This table lists 7 crystals that contain ruthenium together with their elastic constant C44, Debye temperature, volume per atom and bulk modulus, each computed with SevenNet-0 as implemented in SevenNet 0.13.0. Calculations of this kind do not establish whether all of these crystals can be synthesised, and some exist only on paper.

```
crystal                    C44 (GPa)  elastic Debye temperature (K)  volume per atom (Å³)  bulk modulus (GPa)
AlAgRhRu (F-43m)                18.0                            158                15.050              165.20
ZrRu (CsCl type)                29.9                            224                17.685              184.48
TaRhRu2 (P4/mmm)                34.1                            237                14.873              271.82
Al4NiAgRu2 (R-3m)               38.9                            317                13.810              155.96
RuPbO3 (cubic perovskite)       47.2                            210                12.816              168.60
Al2CuPtRu2 (P4mm)               63.1                            269                13.586              228.81
AlGaCoRu (P4mm)                 72.7                            382                12.838              197.92
```

The Debye temperature is highest for AlGaCoRu, at 382 K, and lowest for AlAgRhRu, at 158 K. On the whole, the data show a positive tendency, with a higher Debye temperature mostly found alongside a higher elastic constant C44. One exception is RuPbO3 relative to TaRhRu2. The elastic constant C44 is 47.2 GPa for RuPbO3 and 34.1 GPa for TaRhRu2, but the Debye temperature of RuPbO3, 210 K, is lower than the 237 K of TaRhRu2.